## Point defects in crystals that contain gallium: change in volume per atom and distance to the site's neighbours

This table holds change in volume per atom and distance to the site's neighbours for 15 point defects in crystals that contain gallium. The values come from MACE-MPA-0+D3(BJ) calculations in MACE.

| crystal | crystal structure | defect | change in volume (%) | mean distance to neighbours (Å) |
|---|---|---|---|---|
| GaHO2 | Pnma | 12.5% Pb | 6.385 | 2.24 |
| GaInSe2 | R3m | 25% Pb | 2.670 | 2.79 |
| GaInN2 | R-3m | Pb-doped, cell of 28 atoms | 2.347 | 2.44 |
| GaIn3As4 | R3m | Sn-doped, cell of 32 atoms | 1.215 | 2.66 |
| AlGa7N8 | Cm | 12.5% C | 1.162 | 1.96 |
| GaTe | P-6m2 | Zn-doped, cell of 32 atoms | 0.498 | 2.59 |
| AlGaIn2P4 | Pm | 6.25% Si | 0.485 | 2.49 |
| GaCuSe2 | I-42d | Zn-doped, cell of 32 atoms | 0.034 | 2.44 |
| Ga3AsP2 | Cmc2_1 | 16.7% Zn | 0.029 | 2.39 |
| Ga4Se3S | P3m1 | Zn-doped, −2.4% biaxial strain in the (0001) plane, cell of 32 atoms | -0.162 | 2.43 |
| Ga3InAs4 | P-43m | 6.25% Si | -0.239 | 2.42 |
| AlGaIn2Sb4 | Amm2 | Mg-doped, cell of 32 atoms | -0.318 | 2.77 |
| Ga4In4Se7S | P3m1 | 8.33% Zn | -0.575 | 2.46 |
| GaN | wurtzite | 12.5% Si | -2.933 | 1.79 |
| GaInSbAs | Pm | 25% S | -3.249 | 2.53 |

The distance to the site's neighbours ranges from 1.79 Å for GaN with 12.5% Si to 2.79 Å for GaInSe2 with 25% Pb. Knowing the change in volume per atom of a crystal in this table says little about its distance to the site's neighbours. Averaged over the 3 crystals that contain nitrogen, the distance to the site's neighbours is 2.06 Å. The remaining crystals average 2.52 Å.